Results for crystals that contain indium: effective hole mass and band gap

Calculated effective hole mass and band gap are given for 7 crystals that contain indium. The calculations used PW91 and were run in GPAW 26.7.0. The crystal structures had been relaxed with PBEsol before these calculations.

| crystal | structure | hole mass (mₑ) | band gap (eV) |
|---|---|---|---|
| Al3InSn2O8 | Cm | 1.044 | 1.3 |
| ScAlInN3 | I4mm | 0.676 | 0.8 |
| Sc2Al2GaInN6 | P1 | 0.628 | 2.1 |
| Al3Ga2InP6 | Cm | 0.284 | 1.5 |
| Al3GaIn2P6 | Cm | 0.264 | 1.5 |
| AlGaInP3 | Imm2 | 0.240 | 1.5 |
| Al2In4As5P | Cm | 0.086 | 0.4 |

Of the crystals listed, Sc2Al2GaInN6 has the largest band gap, at 2.1 eV, and Al2In4As5P the smallest, at 0.4 eV. In these data the effective hole mass is not a useful indicator of the band gap. The 4 crystals that contain gallium have a mean band gap of 1.6 eV. For the others the mean is 0.8 eV.